The table holds calculated band gaps of 12 crystals that contain silicon. Method: B1WC. Program: VASP 6.6.1. The structures used here come from a relaxation with r2SCAN. That step came first. The mean atomic mass is not a calculated result. It follows from the formula.

```json
[
  {"crystal": "Cu2HgSiTe4", "structure": "Pmn2_1", "band gap (eV)": 1.0, "mean atomic mass (u)": 108.3},
  {"crystal": "GaCuSiSe4", "structure": "Aem2", "band gap (eV)": 1.4, "mean atomic mass (u)": 68.2},
  {"crystal": "Zn2Si2SbAs3", "structure": "C2", "band gap (eV)": 1.4, "mean atomic mass (u)": 66.7},
  {"crystal": "MoSiGe", "structure": "P3_212", "band gap (eV)": 0.7, "mean atomic mass (u)": 65.6},
  {"crystal": "SiSe2", "structure": "C222_1", "band gap (eV)": 2.9, "mean atomic mass (u)": 62.0},
  {"crystal": "Cu2HgSiS4", "structure": "Pmn2_1", "band gap (eV)": 1.6, "mean atomic mass (u)": 60.5},
  {"crystal": "Si9Sn", "structure": "I-4", "band gap (eV)": 1.3, "mean atomic mass (u)": 37.1},
  {"crystal": "Si9Ge", "structure": "I-4", "band gap (eV)": 1.2, "mean atomic mass (u)": 32.5},
  {"crystal": "Si9C", "structure": "I-4", "band gap (eV)": 1.5, "mean atomic mass (u)": 26.5},
  {"crystal": "SiO2", "structure": "C222_1", "band gap (eV)": 7.4, "mean atomic mass (u)": 20.0},
  {"crystal": "SiO2", "structure": "rutile", "band gap (eV)": 7.3, "mean atomic mass (u)": 20.0},
  {"crystal": "BeSiN2", "structure": "I-42d", "band gap (eV)": 4.8, "mean atomic mass (u)": 16.3}
]
```

SiO2 (C222_1) has the largest band gap in the table, 7.4 eV. The smallest band gap belongs to MoSiGe, with 0.7 eV. Where the band gap is larger, the mean atomic mass is mostly lower. SiSe2 does not follow this. Its band gap is larger than that of Si9Ge, 2.9 eV against 1.2 eV. Yet its mean atomic mass is higher: 62.0 u against 32.5 u. A further exception follows. GaCuSiSe4 has a larger band gap than MoSiGe (1.4 eV against 0.7 eV). Its mean atomic mass is higher (68.2 u against 65.6 u).